Table of mean nearest-neighbour distance and density of states near the Fermi level for crystals of space group C2/m

The table below lists mean nearest-neighbour distance and density of states near the Fermi level for 9 crystals of space group C2/m, calculated with LDA in SIESTA 5.4.2.

| crystal | mean nearest-neighbour distance (Å) | DOS within 0.2 eV of the Fermi level (states/eV per atom) |
|---|---|---|
| CdNiPt2 | 2.64 | 1.0 |
| PdPtTe2 | 2.61 | 0.5 |
| Hg3Os4Si3 | 2.52 | 0.6 |
| PdPtSe2 | 2.44 | 0.6 |
| Nb2PdS6 | 2.39 | 0.2 |
| Hf2TaWC4 | 2.21 | 0.3 |
| Nb4SiCN2 | 2.18 | 0.4 |
| Hf2VWC4 | 2.16 | 0.4 |
| HfPbH6 | 2.03 | 0.1 |

CdNiPt2 has the highest density of states near the Fermi level here, at 1.0 states/eV per atom, and HfPbH6 the lowest, at 0.1 states/eV per atom. Broadly, a larger mean nearest-neighbour distance comes with a higher density of states near the Fermi level in this table, although the pattern is not strict. Nb2PdS6 and Hf2VWC4 go against this tendency. Nb2PdS6 has the larger mean nearest-neighbour distance (2.39 Å against 2.16 Å), yet its density of states near the Fermi level is lower (0.2 states/eV per atom against 0.4 states/eV per atom). The mean density of states near the Fermi level is 0.7 states/eV per atom for the 3 crystals that contain platinum and 0.3 states/eV per atom for the rest.

These results say nothing about whether every one of these crystals can actually be made, and some are known only from calculations.